## Results for crystals that contain oxygen: effective electron mass, density and band gap

This table gives calculated values, not measured ones: the effective electron mass, density and band gap of 11 crystals that contain oxygen, obtained with PBE+D3 in SIESTA 5.4.2.

```
crystal,electron mass (mₑ),density (g/cm³),band gap (eV)
NaLaO2 (R-3m),0.45,4.974,4.03
Al2In2SiO8 (C2/m),0.32,5.031,1.80
Si3GeAs4O2 (P1),0.32,3.972,0.69
LiBiO3 (R-3),0.31,6.822,0.84
SiCO4 (C222_1),0.77,2.914,6.50
MgZnSiO4 (Imma),0.32,4.417,3.06
KLaO2 (R-3m),0.82,4.690,3.82
Cd4SiSnO8 (P2/m),0.15,7.074,0.56
MgZn2CdSi2O8 (C2/m),0.30,5.144,2.15
AlGa2InO6 (R3),0.23,6.035,2.35
AlInO3 (P6_3/mmc),0.26,5.603,2.09
```

A larger effective electron mass tends to go with a lower density in this table. Counter to this tendency, the density of NaLaO2 (4.974 g/cm³) is higher than that of Si3GeAs4O2 (3.972 g/cm³), even though the effective electron mass of NaLaO2 is larger (0.45 mₑ vs 0.32 mₑ).

Another exception involves LiBiO3 and AlInO3. The effective electron mass of LiBiO3 is larger than that of AlInO3, at 0.31 mₑ versus 0.26 mₑ, but its density of 6.822 g/cm³ is higher than the 5.603 g/cm³ of AlInO3. KLaO2 has the largest effective electron mass in the table, at 0.82 mₑ, and Cd4SiSnO8 the smallest, at 0.15 mₑ.